Calculated maximum atomic spin moment and lattice parameter a for crystals of space group Im-3 that contain oxygen

The table lists 12 crystals of space group Im-3 that contain oxygen with their maximum atomic spin moment and lattice parameter a, calculated with PBE+U in VASP.

\begin{tabular}{lrr}
\hline
crystal & max. spin moment of an atom (μB) & a (Å) \\
\hline
Mn5Ni3O12 & 4.7 & 7.30 \\
BaMn4Fe3O12 & 4.3 & 7.58 \\
LiMn3Cr4O12 & 3.9 & 7.41 \\
NaMn3Cr4O12 & 3.9 & 7.43 \\
KMn3Cr4O12 & 3.9 & 7.47 \\
LiCr7O12 & 3.0 & 7.42 \\
CaCo3Pt4O12 & 2.6 & 7.62 \\
CaCo3Ir4O12 & 2.5 & 7.58 \\
SrCr4Ni3O12 & 2.2 & 7.41 \\
InCo7O12 & 2.0 & 7.15 \\
LaCo7O12 & 2.0 & 7.22 \\
BaV4Ag3O12 & 0.8 & 7.67 \\
\hline
\end{tabular}

The lattice parameter a does not follow the maximum atomic spin moment in any clear way here.